## Overview of the calculated band gap and density of crystals that contain strontium

Calculations with vdW-DF-C09, carried out in SIESTA, provided the band gap and density of the 8 crystals that contain strontium given in the table.

\begin{tabular}{lrrr}
\hline
crystal & structure & band gap (eV) & density (g/cm³) \\
\hline
Sr2MgWSe6 & I4/m & 0.00 & 5.704 \\
NaSr2SiI & P4mm & 0.00 & 2.926 \\
Sr3SbAs & Pm-3m & 0.18 & 4.002 \\
SrHfO2 & R3m & 0.45 & 6.812 \\
Sr3VO4 & Pm-3m & 1.05 & 5.161 \\
SrCl2 & fluorite & 5.40 & 3.160 \\
SrClF & half-Heusler & 5.94 & 3.504 \\
SrF2 & fluorite & 6.83 & 4.302 \\
\hline
\end{tabular}

The density ranges from 2.926 g/cm³ for NaSr2SiI to 6.812 g/cm³ for SrHfO2. A systematic dependence of the band gap on the density cannot be identified from these data.